### Point defects in crystals that contain oxygen: substitution energy and distance to the site's neighbours

The table lists substitution energy and distance to the site's neighbours for 18 point defects in crystals that contain oxygen, calculated with SevenNet-0 in SevenNet.

```
crystal	crystal structure	defect	substitution energy (eV)	mean distance to neighbours (Å)
Ba2TiRuO6	P4/mmm	Bi-doped, cell of 40 atoms	7.022	2.2421
GaIn3O6	R3	Cl-doped, cell of 40 atoms	2.707	2.4861
Hf6O	P-31c	C-doped, cell of 42 atoms	3.909	2.2855
In2O3	R-3c	Li-doped, cell of 30 atoms	2.770	2.2926
Mg7ZnO8	P2/m	P-doped, cell of 32 atoms	8.408	2.3310
SrLaGaO4	I4mm	Zn-doped, cell of 35 atoms	1.986	2.0925
Mg3SeO2	P-3m1	F-doped, cell of 24 atoms	0.886	2.3996
AlInCdO4	R3m	Sn-doped, +1.5% biaxial strain in the (0001) plane, cell of 28 atoms	0.161	2.1374
MgZnO2	R-3m	N-doped, cell of 28 atoms	4.132	2.1238
SnSiO4	Cmmm	N-doped, cell of 24 atoms	4.532	1.7726
SrCuO2	Cmcm	K-doped, cell of 32 atoms	2.790	2.7608
Zn2SiO4	I-42d	Sb-doped, cell of 28 atoms	2.564	2.2463
KNbO3	P4mm	Cl-doped, cell of 40 atoms	1.956	2.5597
YTaO4	P2/c	Sc-doped, cell of 24 atoms	0.605	2.4179
LuScAl2O6	P-3m1	Cl-doped, cell of 30 atoms	4.519	2.1885
Ba2ZrTiO6	Fm-3m	F-doped, cell of 40 atoms	-0.641	2.2087
HfSiO4	F-43m	Ga-doped, cell of 24 atoms	4.884	1.8255
TiO2	Pbcn	F-doped, cell of 24 atoms	-0.323	2.1271
```

Sorting the crystals by substitution energy leaves the distances to the site's neighbours without a clear trend. The defects are neutral, and their energies refer to atoms exchanged with the pure elements.